For 15 crystals of space group P3m1, shear modulus and mean nearest-neighbour distance as calculated with PBE using SIESTA.

| crystal | shear modulus (GPa) | mean nearest-neighbour distance (Å) |
|---|---|---|
| MgGeN2 | 64.92 | 1.911 |
| TiSiC2 | 80.74 | 1.950 |
| CdGeN2 | 41.48 | 1.962 |
| AlGaPN | 50.27 | 2.061 |
| AlIn3N4 | 57.06 | 2.084 |
| ZnBeS2 | 41.65 | 2.180 |
| Zn3BeS4 | 37.70 | 2.272 |
| Si3Ge | 57.20 | 2.396 |
| Zn3HgSeS3 | 20.64 | 2.420 |
| MgZn2CdS4 | 20.32 | 2.423 |
| Si3Sn | 44.07 | 2.446 |
| GaAlAs2 | 39.59 | 2.498 |
| AlIn2AsP2 | 33.34 | 2.533 |
| Al4Sb3As | 29.88 | 2.625 |
| AlIn2Bi3 | 15.54 | 2.881 |

- Crystals with a larger mean nearest-neighbour distance mostly have a lower shear modulus.
- Si3Ge and CdGeN2 go against this. Si3Ge has the larger mean nearest-neighbour distance (2.396 Å against 1.962 Å) but a higher shear modulus (57.20 GPa against 41.48 GPa).
- The same holds for Si3Sn against Zn3BeS4, where the mean nearest-neighbour distance is larger for Si3Sn (2.446 Å against 2.272 Å) while the shear modulus is higher (44.07 GPa against 37.70 GPa).